### Results for crystals of space group Pnnm: lattice parameter c, formation energy and volume per atom

SevenNet was used to calculate lattice parameter c, formation energy and volume per atom at the SevenNet-l3i5 level for 17 crystals of space group Pnnm, and the table reports the values obtained.

```
crystal,c (Å),formation energy (eV/atom),volume per atom (Å³)
La4N2O3,3.673,-2.4422,17.663
La4S3N2,4.074,-1.9715,24.075
La4Se3N2,4.128,-1.8853,26.333
FeS2,3.392,-0.5390,13.584
PtO2,3.200,-0.4524,11.195
NiPtSn2,4.114,-0.4248,19.344
LiPtGe2,4.313,-0.4039,16.281
FeSe2,3.609,-0.3809,16.719
CuPtGe2,4.019,-0.2466,16.769
AuPtGe2,3.922,-0.2286,18.810
FeTe2,3.897,-0.2175,21.323
NiSb2,3.899,-0.2129,21.531
FeB4,3.081,-0.1999,7.087
OsSe2,3.793,-0.1512,18.800
CuAuSn2,4.331,-0.0947,21.641
FeSb2,3.185,-0.0556,20.199
MnCrSb2,4.074,-0.0269,20.028
```

Formation energy and volume per atom do not follow each other in any evident way here.